Calculated minimum direct gap and ionisation energy of films that contain zinc

We calculate the minimum direct gap and ionisation energy of 20 films that contain zinc with HISS, using the unnamed plane-wave code, and collect the results in the table below. We first relax all structures with HSE06 and then run the calculations on them.

<table>
<tr><th>crystal</th><th>crystal structure</th><th>film</th><th>minimum direct gap (eV)</th><th>ionisation energy (eV)</th></tr>
<tr><td>ZrZnN2(11-20)</td><td>P3m1</td><td>4.9 Å</td><td>3.348</td><td>4.9</td></tr>
<tr><td>ZnAlPS(11-20)</td><td>R3m</td><td>17.2 Å</td><td>3.275</td><td>6.6</td></tr>
<tr><td>ZnCN2(110)</td><td>I-42d</td><td>15.5 Å</td><td>5.452</td><td>7.4</td></tr>
<tr><td>ZnTe(11-20)</td><td>P6_422</td><td>11.4 Å</td><td>1.425</td><td>5.5</td></tr>
<tr><td>ZnSiO3(11-20)</td><td>R-3</td><td>7.1 Å</td><td>5.713</td><td>8.8</td></tr>
<tr><td>Ba2ZnAsN(010)</td><td>P2_1/m</td><td>4.1 Å</td><td>1.470</td><td>2.7</td></tr>
<tr><td>Ba3ZnN2O(110)</td><td>P4/mmm</td><td>8.6 Å</td><td>1.728</td><td>3.0</td></tr>
<tr><td>ZnInAsSe(11-20)</td><td>R3m</td><td>12.5 Å</td><td>2.047</td><td>5.9</td></tr>
<tr><td>TiZnO3(10-11)</td><td>R-3</td><td>12.5 Å</td><td>5.486</td><td>8.4</td></tr>
<tr><td>Sr2ZnAsP(110)</td><td>Cmc2_1</td><td>4.1 Å</td><td>1.815</td><td>3.6</td></tr>
<tr><td>ZnP2(100)</td><td>Pna2_1</td><td>13.8 Å</td><td>2.703</td><td>5.6</td></tr>
<tr><td>MgZn2P2(11-20)</td><td>P-3m1</td><td>7.8 Å</td><td>1.936</td><td>5.2</td></tr>
<tr><td>ZnMoO4(110)</td><td>P2/c</td><td>10.8 Å</td><td>4.827</td><td>9.9</td></tr>
<tr><td>Zn2GaNO2(100)</td><td>Cmc2_1</td><td>14.4 Å</td><td>3.591</td><td>6.7</td></tr>
<tr><td>Zn3Hg2Se5(100)</td><td>Imm2</td><td>4.1 Å</td><td>2.962</td><td>6.5</td></tr>
<tr><td>TaZn2N3(100)</td><td>Cmc2_1</td><td>14.6 Å</td><td>4.230</td><td>6.6</td></tr>
<tr><td>Mg2ZnCdSe4(100)</td><td>I-42m</td><td>8.9 Å</td><td>1.506</td><td>6.8</td></tr>
<tr><td>Zn2Cd2SeS3(11-20)</td><td>R3m</td><td>10.0 Å</td><td>3.103</td><td>6.8</td></tr>
<tr><td>Y2ZnNiO6(11-20)</td><td>R-3</td><td>8.1 Å</td><td>2.604</td><td>7.9</td></tr>
<tr><td>ZnSe(11-20)</td><td>R3m</td><td>6.0 Å</td><td>3.506</td><td>6.7</td></tr>
</table>

- ZnMoO4(110) has the highest ionisation energy in the table (9.9 eV), and Ba2ZnAsN(010) has the lowest ionisation energy (2.7 eV).
- The table shows a tendency for the ionisation energy to increase with the minimum direct gap.
- A comparison of ZrZnN2(11-20) and Mg2ZnCdSe4(100) runs against this tendency. ZrZnN2(11-20) has the larger minimum direct gap of the two (3.348 eV against 1.506 eV), while its ionisation energy (4.9 eV) is lower than that of Mg2ZnCdSe4(100) (6.8 eV).